For this table I ran ABINIT 10.8.3 with PBE on 7 crystals that contain sulfur and took their band gaps from the output. The atomic positions and cells were taken from a prior PBEsol relaxation. I added the mean atomic mass for comparison, but it comes straight from the formula rather than from the calculations.

```
crystal    structure  band gap (eV)  mean atomic mass (u)
SrTi2SnS6     P4/mmm           0.00                  49.4
MgCdS2          P3m1           1.88                  50.2
LiScTaS4        P2/m           0.00                  51.6
Hg2SeS           R3m           0.00                 128.1
Cd2SeS           R3m           0.71                  84.0
Zn2SeS           R3m           1.53                  60.4
AlGaIn2S6      P-6m2           0.41                  51.9
```

I looked for a trend between mean atomic mass and band gap, but the values look scattered. SrTi2SnS6 and MgCdS2 have nearly the same mean atomic mass (49.4 u and 50.2 u), but their band gaps differ clearly: 0.00 eV and 1.88 eV.